The mean nearest-neighbour distance, surface energy and work function of 11 films with (111) faces, calculated at the PBEsol level with VASP 6.6.1, are listed in the table.

```
crystal	crystal structure	film	mean nearest-neighbour distance (Å)	surface energy (J/m²)	work function (eV)
FePt3(111)	Cu3Au type	4.5 Å	2.609	1.94	5.52
Ta(111)	bcc	4.7 Å	2.589	3.01	3.79
In2Pt(111)	antifluorite	11.0 Å	2.736	0.89	4.07
HgPt3(111)	Cu3Au type	9.3 Å	2.772	1.26	5.28
CdPt3(111)	Cu3Au type	9.2 Å	2.766	1.46	5.11
Cu(111)	fcc	16.4 Å	2.512	1.58	4.94
Fe3Ni(111)	Cu3Au type	4.0 Å	2.455	2.51	4.93
LuGa3(111)	Cu3Au type	4.8 Å	2.668	1.15	3.58
Ru(111)	fcc	6.5 Å	2.600	2.63	5.17
Au3Pt(111)	Cu3Au type	7.0 Å	2.826	1.20	5.57
Be2B(111)	antifluorite	13.2 Å	1.953	2.11	4.48
```

With 2.826 Å, the mean nearest-neighbour distance of Au3Pt(111) is the largest in the set. The smallest mean nearest-neighbour distance, 1.953 Å, is calculated for Be2B(111). A broad inverse correlation between mean nearest-neighbour distance and surface energy is observed, with a larger mean nearest-neighbour distance mostly going together with a lower surface energy. One counterexample is found in Ta(111), whose mean nearest-neighbour distance is larger than that of Be2B(111) (2.589 Å against 1.953 Å) while its surface energy is higher (3.01 J/m² against 2.11 J/m²).